### Crystals with the rock-salt structure: volume per atom and density

The table lists volume per atom and density for 7 crystals with the rock-salt structure, calculated with PBE in VASP. The mean atomic mass depends only on the formula of a crystal and is therefore not part of the calculated results.

```
crystal  mean atomic mass (u)  volume per atom (Å³)  density (g/cm³)
RbBr                       83                  43.4              3.2
TlCl                      120                  34.8              5.7
TlBr                      142                  38.6              6.1
TlF                       112                  22.9              8.1
TaTe                      154                  23.0             11.1
IrP                       112                  15.0             12.4
GaW                       127                  16.9             12.4
```

The largest volume per atom in the table belongs to RbBr (43.4 Å³), the smallest to IrP (15.0 Å³). In most pairs of crystals, the one with the larger volume per atom has the lower density. The comparison of TlBr with TlCl runs against the tendency: the volume per atom of TlBr is larger (38.6 Å³ against 34.8 Å³), whereas its density is higher (6.1 g/cm³ against 5.7 g/cm³). It may seem surprising that TlBr is denser than TlCl while having more volume per atom. The explanation is the mass of its atoms: on average they weigh 142 u, against 120 u for TlCl, which more than makes up for the extra volume. PBE usually gives volumes slightly larger than measured ones, and so densities that are slightly too low.